Films with (11-20) faces that contain nitrogen: calculated electron affinity, band gap and ionisation energy

We report the electron affinity, band gap and ionisation energy of 10 films with (11-20) faces that contain nitrogen. Each value was calculated with WC, as implemented in GPAW. The crystal structures had been relaxed with PBEsol before these calculations.

| crystal | crystal structure | film | electron affinity (eV) | band gap (eV) | ionisation energy (eV) |
|---|---|---|---|---|---|
| Ga4SbAsN2(11-20) | – | 7 Å, Sb at the surface | 4.071 | 0.6 | 4.6 |
| Ga2AsN(11-20) | – | 7 Å, As at the surface | 4.301 | 0.6 | 4.9 |
| Ga4AsPN2(11-20) | – | 7 Å, P at the surface | 4.443 | 0.7 | 5.1 |
| AlBPN(11-20) | R3m | 6.3 Å | 3.933 | 1.3 | 5.3 |
| In2AsN(11-20) | R3m | 3.9 Å | 3.643 | 1.5 | 5.1 |
| In3SbPN(11-20) | P3m1 | 4.0 Å | 3.518 | 1.5 | 5.0 |
| AlGaPN(11-20) | P3m1 | 6.9 Å | 3.695 | 1.5 | 5.2 |
| AlBN2(11-20) | P3m1 | 4.3 Å | 3.090 | 1.9 | 5.0 |
| GaAlN2(11-20) | R3m | 9.4 Å | 3.649 | 2.1 | 5.8 |
| ScAlN2(11-20) | P3m1 | 6.7 Å | 2.118 | 2.3 | 4.4 |

- Separating the 4 crystals that contain arsenic from the rest gives a mean band gap of 0.8 eV for this group and 1.8 eV for the remainder.
- A larger band gap is, in most cases, accompanied by a smaller electron affinity.
- The trend does not hold for GaAlN2(11-20) and In3SbPN(11-20). Although the band gap of GaAlN2(11-20) is larger (2.1 eV compared with 1.5 eV), its electron affinity is larger, at 3.649 eV against 3.518 eV.